### Computed Debye temperature, birefringence and formation energy for a set of crystals of four elements

Calculated values (PBE, VASP) of the Debye temperature, birefringence and formation energy are tabulated for 11 crystals of four elements.

```
crystal,structure,elastic Debye temperature (K),"birefringence, extraordinary less ordinary index",formation energy (eV/atom)
AlGaB2N4,P3m1,896,0.033,-0.671
CsK3I2Br2,I4/mmm,126,-0.009,-1.686
MgGa4CdO8,F-43m,491,0.000,-1.870
Li2NbPO6,R3,512,-0.376,-2.276
KLi2AgF4,I-4,258,-0.011,-2.366
Ba4TiSn3O12,Im-3m,505,0.000,-2.401
Na2TaNbO6,Fm-3m,630,0.000,-2.587
Ba2TiSnO6,P4/mmm,529,0.040,-2.660
NaLiTa2O6,R3,467,-0.004,-2.679
Sr2HfGeO6,Fm-3m,544,0.000,-2.830
ScNbSi2O8,I-4m2,740,0.069,-2.887
```

As a rule, the birefringence rises with the Debye temperature in this table. Against the tendency, the birefringence of Li2NbPO6 is lower than that of NaLiTa2O6 (-0.376 against -0.004), although Li2NbPO6 has the higher Debye temperature (512 K against 467 K). An exception is also observed between Na2TaNbO6 and Ba2TiSnO6. With Debye temperature values of 630 K and 529 K, the higher Debye temperature belongs to Na2TaNbO6. However, the birefringence of Na2TaNbO6 (0.000) is lower than that of Ba2TiSnO6 (0.040).